Formation energy, density and volume per atom of crystals that contain antimony

Calculations with MACE-MPA-0+D3(BJ) in MACE give the formation energy, density and volume per atom shown here. The set holds 15 crystals that contain antimony. The calculations do not give the mean atomic mass. It follows directly from the formula.

```json
[
  {"crystal": "Ba2LaSbO6 (C2/m)", "mean atomic mass (u)": 63.1, "formation energy (eV/atom)": -2.882, "density (g/cm³)": 6.439, "volume per atom (Å³)": 16.3},
  {"crystal": "LuSbO3 (R-3)", "mean atomic mass (u)": 68.9, "formation energy (eV/atom)": -2.667, "density (g/cm³)": 7.462, "volume per atom (Å³)": 15.3},
  {"crystal": "Na3SbO4 (P2/c)", "mean atomic mass (u)": 31.8, "formation energy (eV/atom)": -1.911, "density (g/cm³)": 4.323, "volume per atom (Å³)": 12.2},
  {"crystal": "SbI3 (R-3)", "mean atomic mass (u)": 125.6, "formation energy (eV/atom)": -0.707, "density (g/cm³)": 5.256, "volume per atom (Å³)": 39.7},
  {"crystal": "Na2Sb2TeSe3 (Pm)", "mean atomic mass (u)": 81.8, "formation energy (eV/atom)": -0.632, "density (g/cm³)": 5.145, "volume per atom (Å³)": 26.4},
  {"crystal": "Bi3Sb3Te6SeS2 (Cm)", "mean atomic mass (u)": 126.7, "formation energy (eV/atom)": -0.277, "density (g/cm³)": 6.928, "volume per atom (Å³)": 30.4},
  {"crystal": "Mn2CuSbSe4 (Cm)", "mean atomic mass (u)": 76.4, "formation energy (eV/atom)": -0.277, "density (g/cm³)": 5.427, "volume per atom (Å³)": 23.4},
  {"crystal": "Bi3Sb3Te6Se2S (Cm)", "mean atomic mass (u)": 129.9, "formation energy (eV/atom)": -0.274, "density (g/cm³)": 7.025, "volume per atom (Å³)": 30.7},
  {"crystal": "Ga4Sb3As (Cm)", "mean atomic mass (u)": 89.9, "formation energy (eV/atom)": -0.146, "density (g/cm³)": 5.485, "volume per atom (Å³)": 27.2},
  {"crystal": "TaNb3Sb4 (Cm)", "mean atomic mass (u)": 118.3, "formation energy (eV/atom)": -0.128, "density (g/cm³)": 9.426, "volume per atom (Å³)": 20.8},
  {"crystal": "AlGa2Sb3 (P3m1)", "mean atomic mass (u)": 88.6, "formation energy (eV/atom)": -0.103, "density (g/cm³)": 5.115, "volume per atom (Å³)": 28.8},
  {"crystal": "AlGa4InSb6 (Cm)", "mean atomic mass (u)": 95.9, "formation energy (eV/atom)": -0.094, "density (g/cm³)": 5.373, "volume per atom (Å³)": 29.7},
  {"crystal": "Al4GaSb5 (Imm2)", "mean atomic mass (u)": 78.6, "formation energy (eV/atom)": -0.093, "density (g/cm³)": 4.522, "volume per atom (Å³)": 28.9},
  {"crystal": "In4Sb3As (Cm)", "mean atomic mass (u)": 112.4, "formation energy (eV/atom)": -0.068, "density (g/cm³)": 5.624, "volume per atom (Å³)": 33.2},
  {"crystal": "B3SbP2 (Cc)", "mean atomic mass (u)": 36.0, "formation energy (eV/atom)": -0.049, "density (g/cm³)": 4.453, "volume per atom (Å³)": 13.4}
]
```

In most cases, the volume per atom is larger when the mean atomic mass is higher. This is a tendency, not a law. TaNb3Sb4 goes against this. Its mean atomic mass is higher than that of Al4GaSb5, 118.3 u against 78.6 u. Yet its volume per atom is smaller: 20.8 Å³ against 28.9 Å³. Of all the crystals here, SbI3 has the largest volume per atom. Its value is 39.7 Å³. The smallest volume per atom is that of Na3SbO4, 12.2 Å³. The 3 crystals that contain oxygen have a mean volume per atom of 14.6 Å³. The others average 27.7 Å³.